Crystals of space group Cmcm: mean nearest-neighbour distance, formation energy and density

The following mean nearest-neighbour distance, formation energy and density values were obtained from unnamed-code calculations with HSE06. The set comprised 9 crystals of space group Cmcm. The mean atomic mass was not a result of the calculations. It followed from the chemical formula.

```json
[
  {"crystal": "Ti2Ta", "mean nearest-neighbour distance (Å)": 2.78, "formation energy (eV/atom)": 0.0972, "mean atomic mass (u)": 92, "density (g/cm³)": 8.7},
  {"crystal": "BaAsF", "mean nearest-neighbour distance (Å)": 2.59, "formation energy (eV/atom)": -2.4615, "mean atomic mass (u)": 77, "density (g/cm³)": 5.3},
  {"crystal": "V3Ru", "mean nearest-neighbour distance (Å)": 2.52, "formation energy (eV/atom)": -0.4238, "mean atomic mass (u)": 63, "density (g/cm³)": 8.1},
  {"crystal": "Hf3AlN", "mean nearest-neighbour distance (Å)": 2.36, "formation energy (eV/atom)": -1.0124, "mean atomic mass (u)": 115, "density (g/cm³)": 11.5},
  {"crystal": "HfCo2SiGe", "mean nearest-neighbour distance (Å)": 2.35, "formation energy (eV/atom)": -0.4388, "mean atomic mass (u)": 79, "density (g/cm³)": 9.8},
  {"crystal": "BaNiO2", "mean nearest-neighbour distance (Å)": 2.07, "formation energy (eV/atom)": -2.0350, "mean atomic mass (u)": 57, "density (g/cm³)": 6.0},
  {"crystal": "SrNiO2", "mean nearest-neighbour distance (Å)": 2.03, "formation energy (eV/atom)": -2.0507, "mean atomic mass (u)": 45, "density (g/cm³)": 5.3},
  {"crystal": "CaNiO2", "mean nearest-neighbour distance (Å)": 1.99, "formation energy (eV/atom)": -2.0534, "mean atomic mass (u)": 33, "density (g/cm³)": 4.3},
  {"crystal": "LiBF4", "mean nearest-neighbour distance (Å)": 1.49, "formation energy (eV/atom)": -3.1044, "mean atomic mass (u)": 16, "density (g/cm³)": 2.3}
]
```

- A larger mean nearest-neighbour distance mostly went together with a higher mean atomic mass.
- Against the tendency, BaAsF shows a larger mean nearest-neighbour distance than Hf3AlN (2.59 Å vs. 2.36 Å), while its mean atomic mass is lower (77 u vs. 115 u).
- In the series CaNiO2 1.99 Å, SrNiO2 2.03 Å, BaNiO2 2.07 Å, where one element moved down a group, the mean nearest-neighbour distance rose at each step.
- The upper end of the mean nearest-neighbour distance range was 2.78 Å, for Ti2Ta. The lower end was 1.49 Å, for LiBF4.